In this experiment the density, density of states near the Fermi level, formation energy and volume per atom of 12 crystals of space group Amm2 were computed with PBE, and GPAW 26.7.0 was used for all runs. The table collects the results.

```
crystal      density (g/cm³)  DOS within 0.2 eV of the Fermi level (states/eV per atom)  formation energy (eV/atom)  volume per atom (Å³)
Ca2GeSn                 4.03                                                      0.468                      -0.630                  28.0
ZrGeS3O                 4.04                                                      0.245                      -1.018                  18.9
TiNbAl4                 4.20                                                      0.635                      -0.338                  16.4
HfNbSi4                 6.73                                                      0.471                      -0.468                  15.8
TiTaAl3Ag               6.98                                                      0.471                      -0.197                  16.6
Ti2Co3Mo3               8.34                                                      1.374                       0.097                  13.9
Zr3CoPd2Ge3             8.38                                                      0.634                      -0.800                  16.8
Nb2Co3Mo3               9.32                                                      1.287                       0.165                  14.5
Ni5CuBi2               11.06                                                      1.004                       0.143                  14.5
MnFeCoPt               11.32                                                      0.781                      -0.088                  13.4
NiPt2Ge2               12.70                                                      0.430                      -0.373                  15.5
InAu2                  13.98                                                      0.267                      -0.110                  20.1
```

No crystal here exceeds Ca2GeSn in volume per atom, which reaches 28.0 Å³, and none falls below MnFeCoPt, which comes to 13.4 Å³. The density of states near the Fermi level and the volume per atom move mostly in opposite directions: a higher density of states near the Fermi level usually goes with a smaller volume per atom. Zr3CoPd2Ge3 and NiPt2Ge2 go against this tendency: Zr3CoPd2Ge3 has the higher density of states near the Fermi level (0.634 states/eV per atom against 0.430 states/eV per atom), yet its volume per atom is larger, 16.8 Å³ against 15.5 Å³. Although Ca2GeSn (0.468 states/eV per atom) and TiTaAl3Ag (0.471 states/eV per atom) hardly differ in density of states near the Fermi level, the volume per atom is 28.0 Å³ for the first and 16.6 Å³ for the second. The 4 crystals that contain germanium have a mean volume per atom of 19.8 Å³, the others one of 15.7 Å³.

These results say nothing about whether every crystal listed can be made. Some are known only from calculations.